## Computed change in volume per atom and distance to the site's neighbours for chlorine-doped crystals

The table below lists the change in volume per atom and distance to the site's neighbours of 19 chlorine-doped crystals, as calculated with PBE+D3(BJ) in VASP 6.6.1.

| crystal | crystal structure | defect | change in volume (%) | mean distance to neighbours (Å) |
|---|---|---|---|---|
| SbTe | P-3m1 | Cl-doped, cell of 36 atoms | -0.2 | 3.24 |
| Sb2Te2Se | P1 | Cl-doped, cell of 30 atoms | -0.2 | 3.12 |
| Sb2TeSe2 | R3m | Cl-doped, +2% biaxial strain in the (0001) plane, cell of 35 atoms | -0.3 | 2.94 |
| Te | P3_221 | Cl-doped, cell of 27 atoms | -1.6 | 2.90 |
| LaCuBi2Se5 | P3m1 | Cl-doped, cell of 36 atoms | 0.6 | 2.87 |
| VInP2I2 | P-6m2 | Cl-doped, cell of 24 atoms | -1.7 | 2.81 |
| Se | P3_121 | Cl-doped, +3% biaxial strain in the (0001) plane, cell of 27 atoms | -0.5 | 2.76 |
| PtSn3S8 | C2/m | Cl-doped, cell of 24 atoms | 2.1 | 2.76 |
| HfSe2 | CdI2 type | Cl-doped, cell of 27 atoms | -0.9 | 2.68 |
| HfS2 | CdI2 type | Cl-doped, cell of 27 atoms | -0.2 | 2.66 |
| Pt3Te2Se4 | P3m1 | Cl-doped, cell of 36 atoms | 0.5 | 2.64 |
| In2PBr | Pmn2_1 | Cl-doped, cell of 32 atoms | -1.3 | 2.63 |
| PtSe2 | CdI2 type | Cl-doped, cell of 27 atoms | 0.5 | 2.59 |
| TaMoTe2Se2 | Cm | Cl-doped, cell of 24 atoms | 0.0 | 2.52 |
| Mo4TeSe5S2 | P3m1 | Cl-doped, cell of 36 atoms | -0.1 | 2.50 |
| Mo2Se3S | Pmn2_1 | Cl-doped, cell of 24 atoms | -0.9 | 2.50 |
| Ru2I3Br3 | Amm2 | Cl-doped, cell of 32 atoms | -0.8 | 2.37 |
| RuBr3 | P6_3/mcm | Cl-doped, cell of 24 atoms | -0.7 | 2.37 |
| CrO3 | Ama2 | Cl-doped, cell of 32 atoms | 3.4 | 2.15 |

- Comparing change in volume per atom with distance to the site's neighbours across the table does not reveal a consistent trend.
- The distance to the site's neighbours ranges from 2.15 Å for Cl-doped CrO3 to 3.24 Å for Cl-doped SbTe.
- A mean distance to the site's neighbours of 3.10 Å is obtained for the 3 crystals that contain antimony, against 2.61 Å for all others.